With PBE+D3(BJ) in GPAW 26.7.0, the volume per atom and density were calculated for 17 crystals of two elements, and the table collects the results. The mean atomic mass comes from the formula, not from the calculations.

| crystal | structure | volume per atom (Å³) | density (g/cm³) | mean atomic mass (u) |
|---|---|---|---|---|
| TiF4 | I4/mmm | 12.66 | 3.250 | 24.77 |
| GeF2 | Pnma | 16.41 | 3.731 | 36.88 |
| Al3Cu | P-3m1 | 14.50 | 4.136 | 36.12 |
| CoP4 | Immm | 13.99 | 4.339 | 36.57 |
| Se2S | C2 | 23.54 | 4.468 | 63.33 |
| CoO2 | CdI2 type | 9.93 | 5.069 | 30.31 |
| MoS2 | CdI2 type | 16.83 | 5.263 | 53.36 |
| GaTe | P6_3mc | 29.88 | 5.483 | 98.66 |
| GaSb | wurtzite | 28.72 | 5.536 | 95.74 |
| ZnSe | P6_222 | 20.32 | 5.898 | 72.18 |
| MgCu2 | P6/mmm | 13.80 | 6.074 | 50.47 |
| Te7Se5 | P1 | 28.53 | 6.248 | 107.34 |
| HfF4 | P2/c | 12.46 | 6.783 | 50.90 |
| GeC | rock salt | 10.23 | 6.870 | 42.32 |
| HfTe5 | Cmcm | 31.71 | 7.127 | 136.08 |
| BiSe | P2_1/c | 29.62 | 8.072 | 143.98 |
| ZnAg | P4/mmm | 15.26 | 9.428 | 86.62 |

Where the mean atomic mass is higher, the density is mostly higher too. The tendency does not hold for GaTe and GeC: the mean atomic mass of GaTe is higher (98.66 u against 42.32 u), but its density, 5.483 g/cm³, is lower than that of GeC, 6.870 g/cm³.

Although the atoms of GaTe are heavier, it is the less dense of the two, since its volume per atom of 29.88 Å³ exceeds the 10.23 Å³ of GeC. The extra room outweighs the extra mass. The comparison of GaSb with HfF4 runs counter to the tendency as well: a higher mean atomic mass, 95.74 u as opposed to 50.90 u, goes with a density that is lower, 5.536 g/cm³ as opposed to 6.783 g/cm³. With a volume per atom of 28.72 Å³ against 12.46 Å³, the atoms of GaSb occupy more room than those of HfF4, and this more than offsets their greater mass, making GaSb the less dense crystal. The density of ZnAg, 9.428 g/cm³, is the highest in the table, and that of TiF4, 3.250 g/cm³, is the lowest. Averaged over the 3 crystals that contain fluorine, the density is 4.588 g/cm³, against 6.001 g/cm³ for the rest.